### Crystals of space group Pm that contain arsenic: volume per atom and density

For each of 17 crystals of space group Pm that contain arsenic, the table shows the volume per atom and density. These are calculated values (PBE, CP2K 2026.2).

| crystal | volume per atom (Å³) | density (g/cm³) |
|---|---|---|
| Ca12As3PN4 | 21.59 | 3.05 |
| Al3B5As8 | 17.41 | 4.38 |
| AlGaSbAs | 26.96 | 4.52 |
| AlGaAsN | 16.64 | 4.63 |
| AlB5As6 | 15.53 | 4.73 |
| Ga4In6SbAs3P6 | 26.28 | 4.74 |
| GaIn3As2P2 | 26.79 | 4.85 |
| Cu4AgAs3S4 | 20.28 | 4.88 |
| B5Sb3As8 | 21.55 | 4.90 |
| Ga2In2Sb2AsP | 29.36 | 5.08 |
| AlIn3Sb3As | 33.13 | 5.09 |
| In4SbAs2P | 30.69 | 5.15 |
| InB5As6 | 16.28 | 5.26 |
| Ga5InAs4N2 | 20.20 | 5.42 |
| Al2Tl2SbAsP2 | 27.50 | 5.45 |
| Ga2In2AsN3 | 16.70 | 6.04 |
| FeOsSb3As | 20.34 | 9.34 |

- Sorting by volume per atom leaves the density scattered without a visible pattern.
- Mean atomic mass over volume per atom gives the density. Using u and Å³, a factor of 1.6605 turns this into g/cm³.
- The mean volume per atom is 26.98 Å³ among the 8 crystals that contain antimony and 19.05 Å³ among the others.
- By volume per atom, AlIn3Sb3As comes out on top with 33.13 Å³ and AlB5As6 at the bottom with 15.53 Å³.
- Ga5InAs4N2 and FeOsSb3As have nearly the same volume per atom (20.20 Å³ and 20.34 Å³) but clearly different density (5.42 g/cm³ and 9.34 g/cm³).